### Crystals that contain tantalum: effective hole mass and band gap

None of the values in this table are measured. The effective hole mass and band gap of these 10 crystals that contain tantalum come from SCAN calculations carried out in VASP. Keep in mind that the structures were not relaxed with the same method: the relaxation was done with PBEsol. The mean atomic mass follows from the formula of each crystal and was not calculated.

| crystal | structure | hole mass (mₑ) | band gap (eV) | mean atomic mass (u) |
|---|---|---|---|---|
| CaTa2SnO7 | Imma | 0.9 | 1.17 | 58 |
| NaLiTaNbO6 | R3 | 2.8 | 3.61 | 40 |
| TaSbN2O | Fmmm | 0.1 | 0.35 | 69 |
| Ca3Ta4SnO14 | R-3m | 2.6 | 1.44 | 54 |
| Y2TaNbO8 | P-1 | 1.8 | 3.98 | 48 |
| YScTaNbO8 | P2 | 2.0 | 4.14 | 45 |
| TaVO5 | P2_1/m | 2.6 | 1.81 | 45 |
| YTaO4 | P2/c | 1.9 | 4.47 | 56 |
| TaNbAl2O8 | Cm | 2.8 | 4.12 | 38 |
| Y2TaNbO8 | P2 | 1.8 | 3.98 | 48 |

As a rule, the crystals with a higher mean atomic mass have a smaller effective hole mass, though the rule is not strict. A counterexample is Ca3Ta4SnO14, which has a higher mean atomic mass than Y2TaNbO8 (P-1) (54 u against 48 u) and still an effective hole mass that is larger (2.6 mₑ against 1.8 mₑ).

It is worth remembering that these calculations do not settle whether the crystals can be made. Several of them may exist only on paper.